## Computed mean nearest-neighbour distance, density of states near the Fermi level and formation energy across crystals that contain tantalum

Calculated with vdW-DF-cx in VASP 6.6.1, the mean nearest-neighbour distance, density of states near the Fermi level and formation energy of 15 crystals that contain tantalum are collected in the table below.

```
crystal   structure  mean nearest-neighbour distance (Å)  DOS within 0.2 eV of the Fermi level (states/eV per atom)  formation energy (eV/atom)
TaAl6W       P4/mmm                                2.756                                                      0.602                      -0.042
TaMo      CsCl type                                2.773                                                      0.594                      -0.186
TaCo6W       P4/mmm                                2.503                                                      0.930                      -0.200
TaNb2Ru3     P4/mmm                                2.703                                                      1.001                      -0.231
TaRu      CsCl type                                2.724                                                      1.495                      -0.250
TaRh6W       P4/mmm                                2.692                                                      0.571                      -0.432
Ta3WC4         Pmmm                                2.209                                                      0.358                      -0.475
Ta3VC4         Pmmm                                2.174                                                      0.396                      -0.627
TaAl2Ru3     P4/mmm                                2.625                                                      0.354                      -0.644
TaMoSe4       P-6m2                                2.563                                                      0.427                      -0.743
Zr2TaSi2     P4/mbm                                2.582                                                      0.412                      -0.881
HfTaSe4       P-6m2                                2.637                                                      0.530                      -0.979
TaMoN2         Imm2                                2.179                                                      0.348                      -0.990
TaCrN2         Imm2                                2.111                                                      0.559                      -1.019
TiTaN2         Imm2                                2.176                                                      0.659                      -1.518
```

The formation energy ranges from -1.518 eV/atom for TiTaN2 to -0.042 eV/atom for TaAl6W. Where the mean nearest-neighbour distance is larger, the formation energy is usually higher too.

The tendency fails for HfTaSe4 and Ta3WC4. Although HfTaSe4 has the larger mean nearest-neighbour distance, 2.637 Å against 2.209 Å, its formation energy of -0.979 eV/atom is lower than the -0.475 eV/atom of Ta3WC4. Another case runs against the trend. TaRh6W has a larger mean nearest-neighbour distance than TaCo6W, 2.692 Å against 2.503 Å, but its formation energy of -0.432 eV/atom is lower than the -0.200 eV/atom of TaCo6W.